# Calculated maximum zone-centre phonon frequency without LO shift, minimum optical phonon frequency, minimum direct gap and mean nearest-neighbour distance of crystals of space group Cm that contain tellurium

This table gives the maximum zone-centre phonon frequency without LO shift, minimum optical phonon frequency, minimum direct gap and mean nearest-neighbour distance of 6 crystals of space group Cm that contain tellurium. The values come from r2SCAN calculations run in the unnamed code.

```json
[
  {"crystal": "ZnCd3HgTe5", "max. phonon at Γ, no LO shift (cm⁻¹)": 170.66, "min. optical phonon at Γ (cm⁻¹)": 22.1, "minimum direct gap (eV)": 0.816, "mean nearest-neighbour distance (Å)": 2.7638},
  {"crystal": "Zn2CdTe2S", "max. phonon at Γ, no LO shift (cm⁻¹)": 291.52, "min. optical phonon at Γ (cm⁻¹)": 44.9, "minimum direct gap (eV)": 1.189, "mean nearest-neighbour distance (Å)": 2.4870},
  {"crystal": "Zn2CdTe2Se", "max. phonon at Γ, no LO shift (cm⁻¹)": 204.46, "min. optical phonon at Γ (cm⁻¹)": 44.1, "minimum direct gap (eV)": 1.228, "mean nearest-neighbour distance (Å)": 2.5629},
  {"crystal": "Cd2PbTe2Se", "max. phonon at Γ, no LO shift (cm⁻¹)": 173.97, "min. optical phonon at Γ (cm⁻¹)": 12.7, "minimum direct gap (eV)": 1.289, "mean nearest-neighbour distance (Å)": 2.7954},
  {"crystal": "Mg2PbTe2Se", "max. phonon at Γ, no LO shift (cm⁻¹)": 283.92, "min. optical phonon at Γ (cm⁻¹)": 13.9, "minimum direct gap (eV)": 1.814, "mean nearest-neighbour distance (Å)": 2.7346},
  {"crystal": "Mg4Te3S", "max. phonon at Γ, no LO shift (cm⁻¹)": 309.06, "min. optical phonon at Γ (cm⁻¹)": 43.8, "minimum direct gap (eV)": 2.474, "mean nearest-neighbour distance (Å)": 2.6306}
]
```

Among these crystals, the mean nearest-neighbour distance is largest for Cd2PbTe2Se (2.7954 Å). It is smallest for Zn2CdTe2S (2.4870 Å). The mean nearest-neighbour distance mostly falls as the minimum optical phonon frequency rises. Crystals with a higher minimum optical phonon frequency usually show a smaller mean nearest-neighbour distance. ZnCd3HgTe5 and Mg2PbTe2Se form an exception. The minimum optical phonon frequency of ZnCd3HgTe5 is 22.1 cm⁻¹, against 13.9 cm⁻¹ for Mg2PbTe2Se. The mean nearest-neighbour distance of ZnCd3HgTe5 is 2.7638 Å, which is larger than the 2.7346 Å of Mg2PbTe2Se.